For 6 films with (010) faces, the ionisation energy, band gap and electron affinity were calculated with WC using SIESTA, and the results are gathered in the following table. The crystal structures used in these calculations had previously been relaxed with PBE.

```
crystal	crystal structure	film	ionisation energy (eV)	band gap (eV)	electron affinity (eV)
ZrHfO4(010)	Cmmm	10.4 Å	6.812	2.8	4.05
Ge2N2O(010)	Cmc2_1	8.8 Å	6.551	1.5	5.03
Al2Ga2AsP3(010)	Cm	9.8 Å	5.378	1.5	3.87
Si2Sn(010)	Imm2	6.2 Å, H-capped	4.786	1.1	3.73
SiGe5(010)	Imm2	12.1 Å, H-capped	4.314	0.7	3.63
ZnBi(010)	Pbca	4.1 Å	4.217	0.9	3.31
```

Of all the crystals listed, Ge2N2O(010) shows the largest electron affinity (5.03 eV), while the smallest electron affinity belongs to ZnBi(010) (3.31 eV). In most cases, a crystal whose electron affinity is larger than that of another also has the higher ionisation energy of the two, though some pairs depart from this pattern. An exception can be seen in Ge2N2O(010) compared with ZrHfO4(010), since Ge2N2O(010) has a larger electron affinity (5.03 eV as opposed to 4.05 eV) but a lower ionisation energy (6.551 eV as opposed to 6.812 eV).